## Computed electron affinity, ionisation energy and band gap of films that contain arsenic

Here are the calculated electron affinity, ionisation energy and band gap for 16 films that contain arsenic, obtained with PBEsol in VASP 6.6.1.

| crystal | crystal structure | film | electron affinity (eV) | ionisation energy (eV) | band gap (eV) |
|---|---|---|---|---|---|
| InAs(110) | zinc blende | 10.8 Å | 4.223 | 4.86 | 0.6 |
| Ga3In2SbAs4(010) | Cm | 6.3 Å | 4.694 | 4.92 | 0.2 |
| In2SbAs(11-20) | R3m | 4.4 Å | 3.707 | 4.96 | 1.3 |
| CdSnAs2(110) | I-42d | 6.5 Å | 4.730 | 4.98 | 0.3 |
| Al3Ga2SbAs4(11-20) | R3m | 8.1 Å | 4.231 | 5.07 | 0.8 |
| In5As4P(100) | I-4m2 | 4.3 Å | 3.651 | 5.13 | 1.5 |
| GaInAsN(11-20) | P3m1 | 5.6 Å | 4.688 | 5.15 | 0.5 |
| GaInAs2(010) | Cm | 4.1 Å | 3.647 | 5.16 | 1.5 |
| GaAlAs2(010) | Pmc2_1 | 6.9 Å | 3.872 | 5.18 | 1.3 |
| Al3AsPN(11-20) | P3m1 | 7.3 Å | 4.063 | 5.31 | 1.2 |
| Ga4CdAs4S(11-20) | R3m | 4.0 Å | 3.651 | 5.34 | 1.7 |
| Al2AsP(010) | Pmc2_1 | 6.8 Å | 4.014 | 5.37 | 1.4 |
| Al2Ga3As5(11-20) | R3m | 4.0 Å | 3.761 | 5.39 | 1.6 |
| Cd2AsI(11-20) | R3m | 4.5 Å | 3.444 | 5.56 | 2.1 |
| Cd2AsBr(11-20) | P3m1 | 4.4 Å | 3.678 | 5.59 | 1.9 |
| Al3In2As2P3(11-20) | R3m | 4.0 Å | 3.766 | 5.64 | 1.9 |

There is a tendency for the ionisation energy to be higher in crystals whose band gap is larger. An exception is In2SbAs(11-20): its band gap is larger than that of GaInAsN(11-20) (1.3 eV against 0.5 eV), yet its ionisation energy is lower (4.96 eV against 5.15 eV).